We worked through 12 point defects in crystals that contain iron in MACE 0.3.16, computing the maximum shift of a host atom, outward shift of the neighbours and defect formation energy of each with MACE-MPA-0, and the results went into the table below.

```
crystal,crystal structure,defect,max. shift of a host atom (Å),mean outward shift of neighbours (Å),defect formation energy (eV)
LaFe4P12,Im-3,"La-on-Fe antisite, cell of 34 atoms",0.87,0.437,3.30
Fe2As,P4/nmm,"As vacancy, cell of 23 atoms",0.66,-0.316,1.74
Al4FeHgS8,F-43m,"Al vacancy, cell of 27 atoms",0.27,0.042,4.40
Fe2Co3,I4/mmm,"Co vacancy (8-fold site), cell of 24 atoms",0.09,-0.072,1.62
BaFe2As2,I4/mmm,"Fe-on-As antisite, cell of 25 atoms",0.09,-0.080,2.85
Mg2FeH6,Fm-3m,"Mg vacancy, cell of 35 atoms",0.08,-0.004,3.09
Fe6CoPt,R-3m,"Fe vacancy (next to 3 Co, 10 Fe and 1 Pt), cell of 31 atoms",0.08,-0.011,2.08
FeCo4,I4/mmm,"Co vacancy (next to 8 Co and 4 Fe), cell of 24 atoms",0.06,-0.026,1.72
AlFe3,Fm-3m,"Fe-on-Al antisite, cell of 32 atoms",0.05,-0.047,0.04
FePt,P4/mmm,"Fe-on-Pt antisite, cell of 32 atoms",0.04,-0.033,1.13
FeCo,P2_1/m,"Co-on-Fe antisite, cell of 32 atoms",0.02,-0.001,0.13
MnFe,CsCl type,"Fe-on-Mn antisite, cell of 32 atoms",0.01,0.001,0.15
```

When we lined up maximum shift of a host atom against defect formation energy, the crystals with a larger maximum shift of a host atom mostly had a higher defect formation energy too, though not in every case. One exception was the As vacancy in Fe2As against the Mg vacancy in Mg2FeH6. The As vacancy in Fe2As had the larger maximum shift of a host atom (0.66 Å against 0.08 Å), yet its defect formation energy was lower, 1.74 eV against 3.09 eV. Looking down the defect formation energy column, the Al vacancy in Al4FeHgS8 came out on top with 4.40 eV, while the Fe-on-Al antisite in AlFe3 was at the other end with 0.04 eV.

All defects were taken as neutral, with energies referred to atoms exchanged with the pure elements.